The following table covers 7 crystals of three elements. It shows their calculated density and volume per atom, obtained with LDA in the unnamed code. Keep in mind that the mean atomic mass is fixed by the formula. It is not an outcome of the calculations.

| crystal | mean atomic mass (u) | density (g/cm³) | volume per atom (Å³) |
|---|---|---|---|
| CsCaH3 (cubic perovskite) | 35.20 | 3.28 | 17.8 |
| MgSnO2 (Imma) | 43.75 | 4.60 | 15.8 |
| LaY4N5 (R-3m) | 56.46 | 6.38 | 14.7 |
| Ga2SbN3 (P3m1) | 50.54 | 6.57 | 12.8 |
| MnNiSi (P6_3/mmc) | 47.24 | 7.36 | 10.7 |
| Nb4CN3 (P-6m2) | 53.21 | 8.29 | 10.7 |
| Ni4Si3Ge (Pm) | 48.96 | 6.88 | 11.8 |

Most crystals with a larger volume per atom have a lower density. This is a tendency, not a strict rule.

The volumes here come from LDA. Such volumes are usually a little too small, so the densities are a little too high.